## Calculated electronic permittivity and mean nearest-neighbour distance of crystals of space group Amm2

For 6 crystals of space group Amm2, the electronic permittivity and mean nearest-neighbour distance given below were calculated at the PBE level using VASP 6.6.1. The mean atomic mass column follows from the formulas and is not an outcome of the calculations.

| crystal | mean atomic mass (u) | electronic relative permittivity | mean nearest-neighbour distance (Å) |
|---|---|---|---|
| Al3InP4 | 40 | 8.76 | 2.40 |
| Al2Ga2AsP3 | 45 | 9.87 | 2.39 |
| HfTiPb2O6 | 74 | 6.27 | 2.03 |
| Ca2ZrTiO6 | 32 | 4.34 | 2.00 |
| Mg3ZnO4 | 25 | 3.22 | 1.97 |
| TiGe2SnO6 | 41 | 5.78 | 1.92 |

As a rule, though not without exception, the crystals with a larger mean nearest-neighbour distance also show a higher electronic permittivity. The tendency does not hold for Al3InP4 compared with Al2Ga2AsP3. Although the mean nearest-neighbour distance of Al3InP4 is larger, 2.40 Å as opposed to 2.39 Å, its electronic permittivity of 8.76 is lower than the 9.87 of Al2Ga2AsP3. In terms of mean nearest-neighbour distance, Al3InP4 (2.40 Å) and TiGe2SnO6 (1.92 Å) mark the two ends of the range.